Below are the calculated gap between filled and empty levels and defect formation energy of 7 point defects in crystals that contain arsenic. All values come from PBE calculations in Quantum ESPRESSO.

```
crystal,crystal structure,defect,gap between filled and empty levels (eV),defect formation energy (eV)
Ga4SbAs3,P-43m,"Ga vacancy, cell of 31 atoms",0.00,2.679
K4Na2Al2As3P,Cm,"As-on-Al antisite, cell of 24 atoms",0.70,1.734
AlGaInAs3,Imm2,"In-on-Ga antisite, cell of 30 atoms",0.34,0.216
Al5Ga2As5P2,R3m,"P-on-As antisite (site 4 of 5), cell of 42 atoms",1.15,-0.256
Al2Ga4SbAs5,P3m1,"As vacancy (site 1 of 5), cell of 35 atoms",0.00,3.100
Ga6AsP5,Pmm2,"As-on-P antisite (site 3 of 3), cell of 24 atoms",1.25,0.205
In4AsN3,P-43m,"As vacancy, cell of 31 atoms",0.00,0.581
```

In general, the defect formation energy is lower where the gap between filled and empty levels is larger. The tendency fails for the As-on-Al antisite in K4Na2Al2As3P and the In-on-Ga antisite in AlGaInAs3. Although the As-on-Al antisite in K4Na2Al2As3P has the larger gap between filled and empty levels, 0.70 eV against 0.34 eV, its defect formation energy of 1.734 eV is higher than the 0.216 eV of the In-on-Ga antisite in AlGaInAs3. Of the crystals in the table, 3 contain phosphorus. Their mean gap between filled and empty levels is 1.03 eV, while the others average 0.09 eV. The defects carry no charge, and the pure elements serve as the reservoir for exchanged atoms in the energies.